Calculations with PBE+D3 in CP2K 2026.2 yield the band gaps of 11 crystals of space group R-3m, which the table collects. The crystal structures had been relaxed beforehand with PBE. The column of mean atomic mass follows from the chemical formula and was not calculated.

```
crystal     mean atomic mass (u)  band gap (eV)
AlAg                       67.43            0.0
Mg2Cu3Au                   72.70            0.0
InAgO2                     63.67            0.0
La2Zn17                    73.12            0.0
K4ZnP2                     40.53            0.9
Zn2GaIn3O8                 48.07            1.2
MgZn3O4                    35.56            1.4
Ca2NF                      28.29            2.0
LiInO2                     38.44            2.2
MgZnO2                     30.42            2.4
Zn2Al3GaO8                 29.24            3.4
```

Taking the 6 crystals that contain oxygen as a group, their mean band gap is 1.8 eV, against 0.6 eV for all others. Crystals with a higher mean atomic mass tend to have a smaller band gap, though not without exception. MgZnO2 and Ca2NF go against this tendency: MgZnO2 has the higher mean atomic mass of the two (30.42 u against 28.29 u), yet its band gap, 2.4 eV, is larger than that of Ca2NF, 2.0 eV.